Calculated electron affinity, minimum direct gap and ionisation energy for films that contain oxygen

Calculated with vdW-DF-C09 in SIESTA, the electron affinity, minimum direct gap and ionisation energy of 10 films that contain oxygen are collected in the table below. Structures used here come from an earlier relaxation with PBEsol.

| crystal | crystal structure | film | electron affinity (eV) | minimum direct gap (eV) | ionisation energy (eV) |
|---|---|---|---|---|---|
| Al2O3(0001) | R-3c | 8.7 Å | 1.9 | 5.0 | 6.80 |
| SrHfO3(100) | I4/mcm | 5.7 Å | 1.2 | 4.0 | 5.10 |
| LiIO3(10-10) | P6_3 | 14.0 Å | 2.9 | 3.5 | 6.36 |
| HfO2(001) | P4_2/mnm | 8.0 Å | 1.8 | 3.3 | 5.08 |
| YNbO4(100) | P2_1 | 10.2 Å | 4.0 | 2.7 | 6.70 |
| TaNbO5(010) | Cm | 5.8 Å | 3.7 | 2.4 | 6.03 |
| MgZn3O4(11-20) | P3m1 | 4.9 Å | 3.8 | 2.1 | 5.85 |
| GaInO3(0001) | R-3 | 14.1 Å | 4.6 | 1.7 | 6.29 |
| In2O3(100) | Pbcn | 8.0 Å | 4.7 | 1.2 | 5.91 |
| Cu2O(111) | Pn-3m | 9.8 Å | 4.4 | 0.6 | 5.03 |

Where the electron affinity is larger, the minimum direct gap tends to be smaller. Al2O3(0001) and SrHfO3(100) go against this tendency. The electron affinity of Al2O3(0001) is larger (1.9 eV against 1.2 eV), but its minimum direct gap is larger (5.0 eV against 4.0 eV). Of all entries, In2O3(100) has the largest electron affinity, at 4.7 eV, and SrHfO3(100) the smallest, at 1.2 eV.